Calculated change in volume per atom and maximum gap near the Fermi level of bismuth-doped crystals

The table lists the change in volume per atom and maximum gap near the Fermi level of 7 bismuth-doped crystals, calculated with PBEsol in CP2K.

| crystal | crystal structure | defect | change in volume (%) | max. gap near the Fermi level (eV) |
|---|---|---|---|---|
| Cd2SnO4 | Imma | Bi-doped, cell of 28 atoms | 2.917 | 0.7 |
| CdHg4Te5 | I-4m2 | Bi-doped, cell of 30 atoms | 2.554 | 0.2 |
| LiNbO3 | R3c | Bi-doped, cell of 40 atoms | 1.616 | 1.8 |
| Cd4Te3Se | P-43m | Bi-doped, cell of 32 atoms | 1.497 | 0.2 |
| VAg3Te4 | P-43m | Bi-doped, cell of 32 atoms | −0.025 | 0.3 |
| Cs2TeCl6 | Fm-3m | Bi-doped, cell of 36 atoms | −0.040 | 2.3 |
| GePbTeS | R3m | Bi-doped, cell of 28 atoms | −0.358 | 0.2 |

Here change in volume per atom and maximum gap near the Fermi level vary without a clear connection.